The work function, density of states near the Fermi level and surface energy of 11 films with (010) faces were calculated with r2SCAN in VASP, and the results are collected in the following table.

```
crystal,crystal structure,film,work function (eV),DOS within 0.2 eV of the Fermi level (states/eV per atom),surface energy (J/m²)
Pd5PtSi3(010),Amm2,11.1 Å,4.665,0.26,1.54
Zr2NbCN2(010),Imm2,9.1 Å,2.593,0.34,1.55
HfTiN2(010),Pmmn,6.6 Å,2.316,0.36,1.58
HfTiSi2(010),P2_1/m,5.5 Å,3.945,0.41,1.93
CoNiSi2(010),Pmn2_1,15.5 Å,4.995,0.50,2.85
ZrHfTiN3(010),Imm2,4.4 Å,2.583,0.51,1.59
ZrMo2N3(010),Cmc2_1,7.5 Å,4.059,0.55,1.89
NiCu2(010),Immm,7.0 Å,4.720,0.77,2.02
TaW(010),P2/m,20.4 Å,4.826,0.77,2.99
Ta2MoCN2(010),Amm2,4.5 Å,4.350,0.89,3.57
Ti2Ni2SiGe(010),P2_1/m,5.5 Å,4.593,1.02,2.53
```

Surface energy and density of states near the Fermi level are positively correlated in this set: crystals whose surface energy is higher mostly have a higher density of states near the Fermi level. This does not apply to every pair. HfTiSi2(010) has a higher surface energy than ZrHfTiN3(010) (1.93 J/m² and 1.59 J/m²) and nevertheless a lower density of states near the Fermi level (0.41 states/eV per atom and 0.51 states/eV per atom).